The table lists the densities of states near the Fermi level of 19 crystals that contain silicon, which we calculate with PBEsol in VASP 6.6.1. These calculations start from structures that we relax beforehand with PBE. We add the mean atomic mass from the formula. It is not a result of the calculations.

| crystal | structure | mean atomic mass (u) | DOS within 0.2 eV of the Fermi level (states/eV per atom) |
|---|---|---|---|
| HfPdWSi | Pmmm | 124.2 | 0.56 |
| Re2SiGe | P2_1 | 118.3 | 0.71 |
| ZrHf3Si4 | Pm | 92.4 | 0.23 |
| SiGePbC | R3m | 80.0 | 0.10 |
| Zr2SiGe | P2_1/m | 70.8 | 0.26 |
| PdSi | Pnma | 67.3 | 0.29 |
| WMoSi4 | P4/mmm | 65.4 | 0.09 |
| WSiC2 | P3m1 | 59.0 | 0.35 |
| Ti2SiGe3 | C2 | 57.0 | 0.37 |
| CoNiSiGe | Pmn2_1 | 54.6 | 0.37 |
| VNiSi2Ge2 | F222 | 51.8 | 0.83 |
| Ni4Si3Ge | R3 | 49.0 | 0.36 |
| ZrTiSi2 | Pmn2_1 | 48.8 | 0.31 |
| TiMoSi4 | F222 | 42.7 | 0.36 |
| MnCrSi2 | P2_1 | 40.8 | 0.86 |
| Co2NiSi6 | I4/mmm | 38.3 | 0.26 |
| TiSi | Pnma | 38.0 | 0.31 |
| LiFeSi2 | Cmcm | 29.7 | 0.54 |
| SiC | NiAs type | 20.0 | 0.12 |

- In this table, density of states near the Fermi level and mean atomic mass show no clear relation.
- The 3 crystals that contain carbon have a mean density of states near the Fermi level of 0.19 states/eV per atom, the others one of 0.42 states/eV per atom.
- MnCrSi2 has the highest density of states near the Fermi level in the table, 0.86 states/eV per atom, and WMoSi4 has the lowest density of states near the Fermi level, 0.09 states/eV per atom.

Calculations of this kind do not show whether all of these crystals can be made, and some exist only on paper.